The table lists the mean nearest-neighbour distance and density of 19 crystals that contain oxygen. All values were calculated with PBEsol in VASP 6.6.1.

```
crystal,mean nearest-neighbour distance (Å),density (g/cm³)
MgHgO10 (C2/m),1.6562,4.8
Al2GaBiO6 (Pm),1.8889,6.3
WMoO5 (Amm2),1.8981,6.5
MnO2 (Fd-3m),1.9000,4.5
WTeO6 (P6/mmm),1.9057,5.7
GePbO4 (I4_1md),1.9234,8.1
WSb2O6 (Aea2),1.9385,7.2
MgCr4O8 (R-3m),1.9464,4.4
MgTi4CoO8 (F-43m),1.9649,4.5
HfTiO4 (P2_1/c),1.9683,7.1
ZnO (P6_3mc),1.9736,5.7
Hf2GeSnO8 (Pmmm),1.9738,8.1
LaTaGe2O6 (C2/m),1.9993,6.3
Li2SO (P6_3mc),2.0176,2.1
CaZrNbPbO6 (F-43m),2.1774,6.5
BaSrHf2O6 (Amm2),2.1850,8.1
Na2CaZrO4 (P-1),2.1916,3.9
Na2Mg2CO (R3m),2.3297,2.2
NbBiO2 (R-3m),2.3393,7.8
```

The 3 crystals that contain hafnium have a mean density of 7.8 g/cm³. The others have a mean of 5.4 g/cm³. Knowing the density of a crystal here does not help predict its mean nearest-neighbour distance.